The calculations used PET-OMat-S in UPET and cover 15 germanium-doped crystals. For each, the table gives the change in volume per atom and substitution energy.

| crystal | crystal structure | defect | change in volume (%) | substitution energy (eV) |
|---|---|---|---|---|
| Al5BN6 | R3 | Ge-doped, cell of 48 atoms | 2.305 | 1.1 |
| InTlP2S7 | C2 | Ge-doped, cell of 33 atoms | 2.011 | 0.6 |
| GaP | I-4m2 | Ge-doped, +2.4% biaxial strain in the (001) plane, cell of 32 atoms | 0.590 | 1.4 |
| TaGaCd2P4 | Pmm2 | Ge-doped, cell of 32 atoms | 0.575 | 1.6 |
| ThGa2 | I4_1/amd | Ge-doped, +1.6% biaxial strain in the (001) plane, cell of 30 atoms | -0.047 | 0.2 |
| AlFe3 | Fm-3m | Ge-doped, cell of 32 atoms | -0.342 | 0.2 |
| In4SbAsP2 | Cm | Ge-doped, cell of 32 atoms | -1.282 | 0.6 |
| AuSnSb | P2_13 | Ge-doped, cell of 24 atoms | -1.186 | 0.4 |
| Ti3PbO7 | P2_1/m | Ge-doped, cell of 44 atoms | -0.982 | 0.5 |
| Na2Mg2SbAs | Pmma | Ge-doped, cell of 24 atoms | -2.034 | 1.3 |
| Si5PbC6 | Cm | Ge-doped, cell of 24 atoms | 1.153 | 1.0 |
| Cs2TiPS | Pmmm | Ge-doped, cell of 25 atoms | 1.754 | 1.0 |
| Ga2In6As7P | Pm | Ge-doped, cell of 32 atoms | 0.090 | 1.1 |
| YScInN3 | Imm2 | Ge-doped, cell of 30 atoms | -0.377 | 0.7 |
| GaAl3N4 | Cm | Ge-doped, cell of 32 atoms | -0.583 | 1.4 |

Of all crystals listed, Ge-doped Al5BN6 has the largest change in volume per atom (2.305 %), while Ge-doped Na2Mg2SbAs has the smallest change in volume per atom (-2.034 %). The substitution energy does not follow the change in volume per atom in any clear way here. For the 3 crystals that contain antimony, the mean change in volume per atom is -1.501 %. The remaining crystals average 0.512 %. The defects carry no charge. Their energies are referenced to the pure elements, with which atoms are exchanged.